For 16 films with (001) faces, the band gap and ionisation energy were obtained from HSEsol calculations in VASP and are collected in the following table. The atomic positions and cell parameters had been optimized with PBE before these calculations were performed.

```
crystal        crystal structure                     film  band gap (eV)  ionisation energy (eV)
ScInN2(001)                    –   9 Å, In at the surface           1.21                    4.52
ZrTiO4(001)                 P2/c                    7.7 Å           3.99                    7.30
YScN2(001)                     –    9 Å, Y at the surface           1.00                    2.85
MgO(001)               rock salt                    4.2 Å           4.72                    6.43
Ge5Sn(001)                  C2/m         10.7 Å, H-capped           1.08                    5.00
TiO2(001)               P4_2/mnm                    8.9 Å           3.98                    7.47
Sr3Mn2O5(001)                  –  13 Å, Mn at the surface           1.97                    6.18
MgGeO3(001)                 C2/c                   10.3 Å           3.75                    7.92
Si(001)                  diamond          5.5 Å, H-capped           2.71                    5.89
SnTe(001)              rock salt                   16.0 Å           0.57                    4.50
SnO2(001)                 rutile                    4.9 Å           1.84                    7.53
Sr3Ca2O5(001)                  –  13 Å, Ca at the surface           4.05                    5.32
SiGeO4(001)               P2_1/c                    9.4 Å           4.47                    8.50
SiO2(001)               P4_12_12                    8.9 Å           5.29                    9.40
ScN(001)                       –   9 Å, Sc at the surface           1.01                    4.12
SiGe(001)                   Pnma         10.3 Å, H-capped           1.27                    4.83
```

The largest band gap in the table is found for SiO2(001) (5.29 eV), and the smallest for SnTe(001) (0.57 eV). A larger band gap is generally accompanied by a higher ionisation energy, although the trend is not strict. This tendency does not hold for Sr3Ca2O5(001) and SnO2(001). Although Sr3Ca2O5(001) has the larger band gap of the two (4.05 eV against 1.84 eV), its ionisation energy, 5.32 eV, is lower than that of SnO2(001), 7.53 eV.